**Results for crystals that contain phosphorus: density, volume per atom and formation energy**

The table below lists the density, volume per atom and formation energy of 14 crystals that contain phosphorus. All values were calculated with PBE in GPAW.

```
crystal     structure  density (g/cm³)  volume per atom (Å³)  formation energy (eV/atom)
KSbP2           Fd-3m             1.96                 47.19                        0.55
Pb3As4P2I4       P3m1             4.70                 40.55                        0.13
In5SbAs2P2       Imm2             5.14                 29.30                       -0.21
In2AsP             Cm             5.01                 27.82                       -0.25
In2AsP         Pmn2_1             5.01                 27.82                       -0.25
CaCd2P2         P-3m1             4.78                 22.71                       -0.60
Al2GaAsP2        Imm2             3.29                 21.89                       -0.52
LuScAsP         I-4m2             6.46                 20.95                       -1.46
Nb5P6        P6_3/mcm             5.78                 16.98                       -0.71
CaHfPN            R3m             6.54                 16.73                       -1.26
TaNbP2             C2             8.75                 15.94                       -1.01
TaMnP          P4/nmm            11.03                 13.39                       -0.72
NbVPC             R3m             6.13                 12.65                       -0.62
B4P3N            Pmm2             3.04                 10.25                       -0.32
```

As a general tendency, the volume per atom and the formation energy rise together: crystals whose volume per atom is larger usually have a higher formation energy. B4P3N and LuScAsP are one counterexample. The volume per atom of LuScAsP (20.95 Å³) is larger than that of B4P3N (10.25 Å³), but the formation energy of LuScAsP (-1.46 eV/atom) is lower than that of B4P3N (-0.32 eV/atom).

Of the crystals in the table, KSbP2 has the largest volume per atom, at 47.19 Å³, and B4P3N has the smallest, at 10.25 Å³. Taken together, the 3 crystals in the table that contain niobium have a mean volume per atom of 15.19 Å³. For the other crystals, the mean is 25.33 Å³.